7 crystals that contain tin with their band gap, effective hole mass and effective electron mass, calculated with HSE06 in the unnamed plane-wave code. Crystal structures relaxed with r2SCAN before these calculations. Mean atomic mass follows from the formula, not from the calculations.

| crystal | structure | band gap (eV) | hole mass (mₑ) | mean atomic mass (u) | electron mass (mₑ) |
|---|---|---|---|---|---|
| Hf3SnS8 | P2 | 0.94 | 0.40 | 75.9 | 0.579 |
| LiGaSnS4 | I-4 | 3.37 | 0.76 | 46.2 | 0.392 |
| MgAg2SnS4 | I-42m | 1.64 | 0.51 | 60.9 | 0.219 |
| Lu2SnTe | I-42d | 0.76 | 0.51 | 149.1 | 0.800 |
| BeAg2SnSe4 | I-4 | 1.42 | 0.39 | 82.4 | 0.144 |
| MgAg2SnSe4 | I-42m | 1.02 | 0.31 | 84.3 | 0.135 |
| GaAuSnS4 | I-4 | 1.88 | 0.44 | 73.4 | 0.210 |

LiGaSnS4 tops the table in effective hole mass with 0.76 mₑ, and MgAg2SnSe4 comes last with 0.31 mₑ. Mostly, a crystal with a larger effective electron mass also has a larger effective hole mass. An exception is Hf3SnS8: its effective electron mass is larger than that of MgAg2SnS4 (0.579 mₑ against 0.219 mₑ), yet its effective hole mass is smaller (0.40 mₑ against 0.51 mₑ). 4 crystals contain sulfur. Their mean effective hole mass is 0.53 mₑ, that of the others 0.40 mₑ.